We calculated the work function and density of states near the Fermi level of 11 films with (110) faces with r2SCAN in the unnamed plane-wave code and list the results below. Geometries come from a separate, earlier relaxation with PBEsol.

```
crystal       crystal structure                    film  work function (eV)  DOS within 0.2 eV of the Fermi level (states/eV per atom)
Hf6C5(110)                 C2/m                  14.0 Å                 2.9                                                      0.336
NbNiSi(110)        half-Heusler                   9.9 Å                 4.6                                                      0.364
Ta5As4(110)                I4/m                  13.8 Å                 4.0                                                      0.398
LiIn2Ru(110)            Heusler                   9.1 Å                 4.3                                                      0.442
MnCo2Si(110)                  –  8 Å, Co at the surface                 4.6                                                      0.467
PdSe2(110)                 Pa-3                   9.0 Å                 5.0                                                      0.520
FeCoB(110)                 Fmmm                   5.3 Å                 4.2                                                      0.562
AlCoCu(110)                I4mm                   8.0 Å                 4.8                                                      0.616
VNiPt(110)                 Pmmm                   4.3 Å                 4.9                                                      0.683
MnFe2Co(110)             P4/mmm                   3.9 Å                 4.9                                                      0.911
NiRu(110)                P4/mmm                   9.0 Å                 4.9                                                      1.407
```

The work function ranges from 2.9 eV for Hf6C5(110) to 5.0 eV for PdSe2(110). Ordered by density of states near the Fermi level, the crystals fall roughly into the same order of work function. Compared with NbNiSi(110), FeCoB(110) has a higher density of states near the Fermi level (0.562 states/eV per atom against 0.364 states/eV per atom) but a smaller work function (4.2 eV against 4.6 eV), contrary to the trend.